This table brings together 14 crystals of three elements and reports their maximum zone-centre phonon frequency without LO shift and volume per atom, which we compute with PBE in GPAW 26.7.0.

```
crystal   structure  max. phonon at Γ, no LO shift (cm⁻¹)  volume per atom (Å³)
K5LiSe3       P-62m                                 378.5                36.106
GaIn2As3      I-4m2                                 235.0                27.545
GeSnSe2         R3m                                 173.9                25.650
Mg4SiGe        R-3m                                 278.9                21.730
SrNi2As2     I4/mmm                                 226.2                18.422
MnFeSe2       P-3m1                                 219.8                16.621
ZrMoSi         Fmmm                                 423.8                16.536
Al2RhIr      P4/mmm                                 410.2                13.689
Al2NiRu      P4/mmm                                 374.6                12.937
HfSnO4         Cmmm                                 741.0                12.717
MgGeN2          R3m                                 813.0                12.346
YNbO4          P2_1                                 734.4                12.184
MoSiC2       P6_3mc                                 758.1                11.742
TiMoN2        P-6m2                                 577.2                 9.804
```

Crystals with a higher maximum zone-centre phonon frequency without LO shift tend to have a smaller volume per atom. One exception involves K5LiSe3 and MnFeSe2. Although K5LiSe3 has the higher maximum zone-centre phonon frequency without LO shift, with 378.5 cm⁻¹ against 219.8 cm⁻¹, its volume per atom of 36.106 Å³ is larger than that of MnFeSe2, 16.621 Å³. A further exception involves MgGeN2 and TiMoN2. The maximum zone-centre phonon frequency without LO shift of MgGeN2 is higher than that of TiMoN2 (813.0 cm⁻¹ versus 577.2 cm⁻¹), but the volume per atom of MgGeN2, at 12.346 Å³, is larger than the 9.804 Å³ of TiMoN2. Of all entries, MgGeN2 shows the highest maximum zone-centre phonon frequency without LO shift (813.0 cm⁻¹), while GeSnSe2 shows the lowest (173.9 cm⁻¹). A mean maximum zone-centre phonon frequency without LO shift of 257.4 cm⁻¹ characterizes the 3 crystals that contain selenium, while the remaining crystals average 506.6 cm⁻¹.